Calculations with VASP 6.6.1 at the PBEsol level yielded the Poisson's ratio and shear modulus reported below for 10 crystals of three elements.

\begin{tabular}{lrrr}
\hline
crystal & structure & Poisson's ratio & shear modulus (GPa) \\
\hline
Nb2BAs & P6\_3/mmc & 0.23 & 132 \\
In2IBr & C2/m & 0.30 & 10 \\
Al2SbAs & R3m & 0.27 & 33 \\
NbAsO5 & P4/nmm & 0.28 & 54 \\
BaAlGa & P-6m2 & 0.24 & 26 \\
Ca2Br3Cl & Pm & 0.29 & 11 \\
SrAl2Te4 & I422 & 0.24 & 17 \\
LaAlSe3 & cubic perovskite & 0.29 & 37 \\
ZrCdO3 & R-3 & 0.36 & 46 \\
LiNbCl6 & R-3 & 0.20 & 11 \\
\hline
\end{tabular}

Among the crystals in the table, ZrCdO3 has the highest Poisson's ratio (0.36), whereas LiNbCl6 has the lowest (0.20). No systematic connection between the shear modulus and the Poisson's ratio is apparent in these data. For the 3 crystals that contain niobium, the mean Poisson's ratio amounts to 0.24, whereas the other crystals have a mean of 0.28.